### Minimum optical phonon frequency and density of crystals that contain lead: calculated values

Listed below are 9 crystals that contain lead with their minimum optical phonon frequency and density. These are calculated values, obtained with PBE in VASP.

| crystal | min. optical phonon at Γ (cm⁻¹) | density (g/cm³) |
|---|---|---|
| Si3Pb (P3m1) | 57 | 4.84 |
| LiPbBO4 (I-4) | 160 | 5.64 |
| Li2Pb (cubic Laves) | −77 | 5.76 |
| SnPbTe2 (Pmm2) | −26 | 6.99 |
| SiPbC2 (P3m1) | 137 | 7.46 |
| CdPbTeSe (R3m) | 43 | 7.47 |
| Pb3Se2S (P-3m1) | 31 | 7.74 |
| ZrHfPb2O6 (P4/mmm) | −114 | 8.93 |
| AlPb2BiO6 (Fm-3m) | −157 | 9.35 |

There is a general tendency for the minimum optical phonon frequency to be lower where the density is higher. This does not hold for CdPbTeSe and Li2Pb. The density of CdPbTeSe is higher, at 7.47 g/cm³ against 5.76 g/cm³, but its minimum optical phonon frequency is higher, at 43 cm⁻¹ against −77 cm⁻¹. At 9.35 g/cm³, the density of AlPb2BiO6 is the highest in the table. That of Si3Pb, at 4.84 g/cm³, is the lowest. For the phonon frequencies in the table, a minus sign marks an imaginary frequency. A structure with such a frequency is not stable as it stands.